Density of states near the Fermi level and Fermi velocity across a set of crystals that contain copper

For 10 crystals that contain copper, the table gives density of states near the Fermi level and Fermi velocity as calculated with r2SCAN in Quantum ESPRESSO. The crystal structures were relaxed beforehand with another method, PBEsol. The column of mean atomic mass follows from the formula alone.

| crystal | mean atomic mass (u) | DOS within 0.2 eV of the Fermi level (states/eV per atom) | mean Fermi velocity (×10⁵ m/s) |
|---|---|---|---|
| CuAuO2 (P-3m1) | 73 | 0.913 | 2.2 |
| ZnCuO2 (P3m1) | 40 | 0.636 | 2.2 |
| ZnCuO2 (R3m) | 40 | 0.617 | 2.4 |
| Cu3Ir (Pmm2) | 96 | 0.658 | 4.0 |
| CuRu (CsCl type) | 82 | 1.153 | 4.1 |
| CdCuO2 (P-4m2) | 52 | 0.236 | 4.9 |
| CoCu (NiAs type) | 61 | 0.562 | 5.0 |
| Cu2PF (P-4m2) | 44 | 0.218 | 7.3 |
| CuPt (R-3m) | 129 | 0.359 | 8.4 |
| Al3Cu (Cu3Au type) | 36 | 0.346 | 12.6 |

Taking the 4 crystals that contain oxygen as one group, their mean Fermi velocity is 2.9 ×10⁵ m/s, against 6.9 ×10⁵ m/s for the rest. In most cases, the density of states near the Fermi level is lower where the Fermi velocity is higher. Compare CuRu with ZnCuO2 (P3m1): CuRu has the higher Fermi velocity, 4.1 ×10⁵ m/s against 2.2 ×10⁵ m/s, and still its density of states near the Fermi level (1.153 states/eV per atom) is higher than that of ZnCuO2 (P3m1) (0.636 states/eV per atom). Likewise, CuPt has a higher Fermi velocity than CdCuO2 (8.4 ×10⁵ m/s vs. 4.9 ×10⁵ m/s), and still the density of states near the Fermi level of CuPt, 0.359 states/eV per atom, is higher than that of CdCuO2, 0.236 states/eV per atom.